**Computed volume per atom and density of crystals that contain gallium**

We calculated the volume per atom and density of 10 crystals that contain gallium. The method was LAK, and the program was VASP. The results are in the table. The mean atomic mass came from the formula alone, not from the calculations.

\begin{tabular}{lrrrr}
\hline
crystal & structure & volume per atom (Å³) & mean atomic mass (u) & density (g/cm³) \\
\hline
GaIn6As7 & R3m & 29.13 & 92 & 5.224 \\
Ga2Mo3 & P4/mbm & 15.81 & 85 & 8.979 \\
LaGa2Ni & Cmmm & 20.72 & 84 & 6.752 \\
GaInAs2 & P-4m2 & 26.87 & 84 & 5.166 \\
Al3GaSb4 & P-43m & 30.74 & 80 & 4.306 \\
GaAs & zinc blende & 23.85 & 72 & 5.034 \\
ZnAlGaSe4 & I-4 & 25.24 & 68 & 4.492 \\
AlGaIn2AsP3 & Amm2 & 24.38 & 62 & 4.208 \\
GaAlP2 & P-4m2 & 20.89 & 40 & 3.154 \\
Al2GaB3N6 & P31m & 8.48 & 20 & 3.919 \\
\hline
\end{tabular}

Ga2Mo3 had the highest density in the table, 8.979 g/cm³. GaAlP2 had the lowest, 3.154 g/cm³. A higher mean atomic mass generally went with a higher density. This was a tendency, not a strict rule. An exception appeared with GaIn6As7. Its mean atomic mass of 92 u exceeded the 85 u of Ga2Mo3. Its density of 5.224 g/cm³ was nonetheless lower than that of Ga2Mo3, which was 8.979 g/cm³. GaIn6As7 was less dense than Ga2Mo3. This held even though its atoms were heavier. They occupied more space: 29.13 Å³ per atom compared with 15.81 Å³. With density equal to mean atomic mass over volume per atom, that was enough. By mean atomic mass, Ga2Mo3 and GaInAs2 were almost twins, with 85 u and 84 u. By density they were not, with 8.979 g/cm³ and 5.166 g/cm³.